**Calculated minimum direct gap, minimum optical phonon frequency and electronic permittivity for crystals of space group P4/mmm**

For 7 crystals of space group P4/mmm, minimum direct gap, minimum optical phonon frequency and electronic permittivity were calculated with PBEsol using VASP 6.6.1. The results are tabulated below.

```
crystal	minimum direct gap (eV)	min. optical phonon at Γ (cm⁻¹)	electronic relative permittivity
AlTlF4	4.272	10.14	2.83
CsNaF2	4.143	-163.07	2.20
K2HF	3.917	92.28	2.40
YScAl2O6	2.513	-244.79	5.54
GaAlN2	2.200	223.40	6.49
Ba3HfTi2O9	1.907	-256.84	5.99
Rb2TaNbO6	1.878	-223.80	6.30
```

The minimum direct gap is largest for AlTlF4, at 4.272 eV, and smallest for Rb2TaNbO6, at 1.878 eV. In most cases, the electronic permittivity decreases as the minimum direct gap increases. The trend does not hold for AlTlF4 and CsNaF2. With 4.272 eV against 4.143 eV, the minimum direct gap of AlTlF4 is larger, while its electronic permittivity, 2.83 against 2.20, is higher. In the phonon table, a negative frequency stands for an imaginary one. Any structure that has such a frequency is not stable in this form. Calculations of this kind do not show whether all of these crystals can be made, and some exist only on paper.